This table gathers calculated minimum optical phonon frequency, maximum zone-centre phonon frequency without LO shift and density for 9 crystals that contain hafnium. The calculations were done in MACE with MACE-MPA-0+D3(BJ).

| crystal | structure | min. optical phonon at Γ (cm⁻¹) | max. phonon at Γ, no LO shift (cm⁻¹) | density (g/cm³) |
|---|---|---|---|---|
| HfTiPb2O6 | Fm-3m | −130 | 809.80 | 9.3 |
| HfVO4 | P-4m2 | −162 | 649.95 | 7.9 |
| Sr2HfGeO6 | Fm-3m | −100 | 803.99 | 7.0 |
| SrSc2HfO6 | P4/mmm | −259 | 854.45 | 5.9 |
| BaCaHf2O6 | P4/mmm | −133 | 811.38 | 7.4 |
| Zr3HfO8 | Pm | 90 | 675.90 | 6.6 |
| CaSc2HfO6 | P4/mmm | −258 | 833.86 | 5.4 |
| BaSc2HfO6 | P4/mmm | −252 | 860.82 | 6.4 |
| HfTiPb2O6 | P4mm | 20 | 737.62 | 9.0 |

The minimum optical phonon frequency spans from −259 cm⁻¹ for SrSc2HfO6 to 90 cm⁻¹ for Zr3HfO8. As a rule of thumb for this table, the minimum optical phonon frequency is lower in crystals whose maximum zone-centre phonon frequency without LO shift is higher.

The tendency does not hold everywhere. Compare Sr2HfGeO6 and HfVO4: the maximum zone-centre phonon frequency without LO shift is 803.99 cm⁻¹ for Sr2HfGeO6 and 649.95 cm⁻¹ for HfVO4, while the minimum optical phonon frequency is −100 cm⁻¹ for Sr2HfGeO6 and −162 cm⁻¹ for HfVO4, so the minimum optical phonon frequency of Sr2HfGeO6 is higher. Among the crystals that contain scandium, 3 in all, the mean minimum optical phonon frequency is −256 cm⁻¹, while the remaining crystals average −69 cm⁻¹. Replacing one element by heavier members of its group, CaSc2HfO6 −258 cm⁻¹, SrSc2HfO6 −259 cm⁻¹, BaSc2HfO6 −252 cm⁻¹, does not shift the minimum optical phonon frequency the same way at every step.

In the table, a negative phonon frequency stands for an imaginary one. An imaginary frequency means that the structure is not stable in this form. Calculations of this kind do not show whether all of these crystals can actually be made, and some of them exist only on paper.